**Electron affinity and minimum direct gap of films with (100) faces from calculation**

In a series of CP2K calculations with rev-vdW-DF2, the electron affinity and minimum direct gap were determined for 8 films with (100) faces, and the table summarizes the outcome. Before these calculations, the crystal structures had been relaxed with PBEsol.

| crystal | crystal structure | film | electron affinity (eV) | minimum direct gap (eV) |
|---|---|---|---|---|
| CsCSN(100) | Pnma | 7.9 Å | 1.583 | 3.8 |
| HfO2(100) | P4_2/nmc | 3.6 Å | 2.520 | 4.0 |
| PbBrF(100) | P4/nmm | 6.2 Å | 3.373 | 2.8 |
| BaAl2Te4(100) | I422 | 8.5 Å | 3.510 | 2.0 |
| SiGe(100) | Iba2 | 6.8 Å, H-capped | 3.788 | 0.9 |
| In5As4P(100) | I-4 | 19.1 Å | 3.969 | 0.6 |
| GaInS2(100) | Pmn2_1 | 3.8 Å | 4.442 | 1.3 |
| ZnSb2O6(100) | P4_2/mnm | 7.0 Å | 6.900 | 1.5 |

On the whole, the electron affinity is smaller where the minimum direct gap is larger, even if not every pair of crystals follows this pattern. One pair that departs from this trend is ZnSb2O6(100) and SiGe(100). Although the minimum direct gap of ZnSb2O6(100) is larger (1.5 eV compared with 0.9 eV), its electron affinity of 6.900 eV is larger than the 3.788 eV found for SiGe(100). Of all the crystals listed, ZnSb2O6(100) shows the largest electron affinity (6.900 eV) and CsCSN(100) the smallest (1.583 eV).